Results for films that contain zirconium: surface energy, electron affinity, ionisation energy and minimum direct gap

The following table gives calculated values of the surface energy, electron affinity, ionisation energy and minimum direct gap for 8 films that contain zirconium. All calculations were carried out with PBEsol in GPAW.

```
crystal	crystal structure	film	surface energy (J/m²)	electron affinity (eV)	ionisation energy (eV)	minimum direct gap (eV)
MgZrSb2(11-20)	R-3m	4.0 Å	0.73	4.229	5.114	0.916
ZrSe2(100)	Pca2_1	13.3 Å	0.86	3.319	4.103	0.953
ZrSiN2F2(010)	Fdd2	9.8 Å	0.93	3.321	6.160	2.839
ZrS2(010)	P2_1/c	12.7 Å	1.07	3.438	4.143	0.990
ZrHfO4(010)	Pc	5.2 Å	1.34	3.454	7.342	3.888
ZrSiO4(110)	F-43m	11.7 Å	1.44	4.341	5.534	1.193
MgZr2O5(001)	Cmcm	10.4 Å	1.63	1.569	5.404	3.949
ZrO2(001)	P4_2/mnm	4.9 Å	2.19	2.184	4.678	2.498
```

Of all the crystals listed, ZrO2(001) had the highest surface energy and MgZrSb2(11-20) the lowest. As a tendency, the surface energy increased along with the minimum direct gap across the table. An exception was found in ZrSiN2F2(010) and ZrSiO4(110). Although the minimum direct gap was larger for ZrSiN2F2(010) (2.839 eV) than for ZrSiO4(110) (1.193 eV), the surface energy of ZrSiN2F2(010) was lower: 0.93 J/m² against 1.44 J/m². The comparison of ZrHfO4(010) with ZrO2(001) gave one more exception. In spite of the larger minimum direct gap of ZrHfO4(010), 3.888 eV compared with 2.498 eV, its surface energy of 1.34 J/m² was lower than the 2.19 J/m² of ZrO2(001). The 4 crystals that contain oxygen had a mean surface energy of 1.65 J/m², the others one of 0.90 J/m².